### Results for crystals that contain niobium: Fermi velocity and density of states near the Fermi level

Calculations with PBEsol, run in GPAW 26.7.0, provide the Fermi velocity and density of states near the Fermi level of the 6 crystals that contain niobium below. The calculations use crystal structures relaxed beforehand with another method, LDA. The mean atomic mass listed here derives from the formula and needs no calculation.

```
crystal          mean atomic mass (u)  mean Fermi velocity (×10⁵ m/s)  DOS within 0.2 eV of the Fermi level (states/eV per atom)
TaNbC2 (P4/mmm)                    74                           8.758                                                        0.3
NbAs2 (I4/mmm)                     81                           8.176                                                        0.5
NbGe2 (I4/mmm)                     79                           7.036                                                        0.3
NbSi2 (I4/mmm)                     50                           6.723                                                        0.3
NbRuN2 (R-3m)                      55                           5.695                                                        0.4
NbCrN2 (R-3m)                      43                           5.164                                                        0.5
```

The table shows a tendency for the Fermi velocity to be higher when the mean atomic mass is higher. NbAs2 runs against this trend. Its mean atomic mass is higher than that of TaNbC2 (81 u against 74 u), yet its Fermi velocity is lower (8.176 ×10⁵ m/s against 8.758 ×10⁵ m/s). At 8.758 ×10⁵ m/s, the Fermi velocity of TaNbC2 is the highest in the table. The lowest Fermi velocity belongs to NbCrN2, with 5.164 ×10⁵ m/s.